For 10 films with (010) faces, we calculated the electron affinity and minimum direct gap with vdW-DF, using SIESTA. The results are collected in the table. The crystal structures were relaxed beforehand with PBEsol, a different method from the one used for these calculations.

```
crystal          crystal structure                               film  electron affinity (eV)  minimum direct gap (eV)
SiGe3F(010)                      –   13 Å, H-capped, F at the surface                   6.775                     0.36
SiGe3Cl(010)                     –  13 Å, H-capped, Cl at the surface                   5.406                     0.41
SiGe3Br(010)                     –  13 Å, H-capped, Br at the surface                   4.889                     0.37
Ta2O5(010)                    Pmmn                             13.0 Å                   4.501                     2.00
Al3GaS6(010)                    Cm                              7.2 Å                   4.292                     1.54
AlGaSe3(010)                    Cm                              7.6 Å                   4.163                     1.06
SiGe3H(010)                      –   13 Å, H-capped, H at the surface                   3.968                     0.52
Al2CdSnSb4(010)                 Cm                              4.5 Å                   3.856                     1.21
AlGa3SbAs3(010)                 Cm                              4.1 Å                   3.470                     1.80
YVPb2O6(010)                  Amm2                              6.2 Å                   2.639                     2.57
```

Of all crystals in the table, YVPb2O6(010) has the largest minimum direct gap (2.57 eV), and SiGe3F(010) has the smallest minimum direct gap (0.36 eV). If you compare the minimum direct gap and the electron affinity column, you will see that a larger minimum direct gap mostly goes with a smaller electron affinity. One exception is Ta2O5(010), whose minimum direct gap of 2.00 eV is larger than the 0.52 eV of SiGe3H(010), whilst its electron affinity, 4.501 eV, is larger than 3.968 eV. Averaged over the 4 crystals that contain germanium, the minimum direct gap comes to 0.41 eV. The other crystals average 1.70 eV.